The Debye temperature and bulk modulus below are computed values. We got them with PBEsol in GPAW, for 11 crystals that contain germanium.

| crystal | elastic Debye temperature (K) | bulk modulus (GPa) |
|---|---|---|
| Cu4SiGeTe6 (Cm) | 226 | 60 |
| GeO2 (P3_221) | 322 | 38 |
| GeSnO4 (P-42_1m) | 607 | 212 |
| Mg2GeO4 (P-3m1) | 591 | 115 |
| Cs3CuGe4 (Pmmn) | 149 | 18 |
| Ge2TeSe (Pm) | 260 | 46 |
| BaGeF6 (R-3m) | 321 | 57 |
| CoWSi2Ge2 (P4/mmm) | 466 | 186 |
| Si4GeSnC2 (I-4) | 570 | 123 |
| MgGeSbAs (I2_12_12_1) | 238 | 49 |
| Ge4Te3Se (Pm) | 257 | 45 |

Now compare the Debye temperature with the bulk modulus. A higher Debye temperature mostly comes with a higher bulk modulus. But look at GeO2 and Cu4SiGeTe6. GeO2 has the higher Debye temperature, 322 K against 226 K. Yet its bulk modulus is lower: 38 GPa against 60 GPa. For the bulk modulus, the two ends are GeSnO4 at 212 GPa and Cs3CuGe4 at 18 GPa. Calculations like these do not show if all these crystals can be made. Some of them exist only on paper.